Elastic constant C11, elastic constant C44, mean nearest-neighbour distance and bulk modulus of crystals of two elements

We calculated elastic constant C11, elastic constant C44, mean nearest-neighbour distance and bulk modulus for 13 crystals of two elements with PET-OMAD-S, using UPET. The table gives the results.

\begin{tabular}{lrrrrr}
\hline
crystal & structure & C11 (GPa) & C44 (GPa) & mean nearest-neighbour distance (Å) & bulk modulus (GPa) \\
\hline
K3P & P6\_3/mmc & 24 & 5 & 3.2621 & 14 \\
RbSb2 & cubic Laves & 57 & 18 & 3.4128 & 35 \\
HgTe & wurtzite & 51 & 9 & 2.8221 & 38 \\
HfS2 & Fd-3m & 73 & 36 & 2.5311 & 45 \\
LiF & wurtzite & 86 & 24 & 1.8642 & 54 \\
InAu & NiAs type & 88 & 31 & 2.7928 & 82 \\
Ge3P4 & Fd-3m & 95 & 44 & 2.3916 & 86 \\
Ti2C & Fd-3m & 198 & 129 & 2.0881 & 138 \\
NiGe & CsCl type & 144 & 1 & 2.5418 & 140 \\
BP & wurtzite & 360 & 118 & 1.9530 & 162 \\
FeS2 & Pa-3 & 404 & 104 & 2.2035 & 168 \\
BeO & rock salt & 263 & 268 & 1.8106 & 204 \\
Ir2P & antifluorite & 574 & 47 & 2.3970 & 290 \\
\hline
\end{tabular}

The mean nearest-neighbour distance is largest for RbSb2, at 3.4128 Å, and smallest for BeO, at 1.8106 Å. Crystals with a higher elastic constant C44 mostly have a smaller mean nearest-neighbour distance. An exception: the elastic constant C44 of Ir2P is higher than that of LiF (47 GPa against 24 GPa), whereas its mean nearest-neighbour distance is larger (2.3970 Å against 1.8642 Å).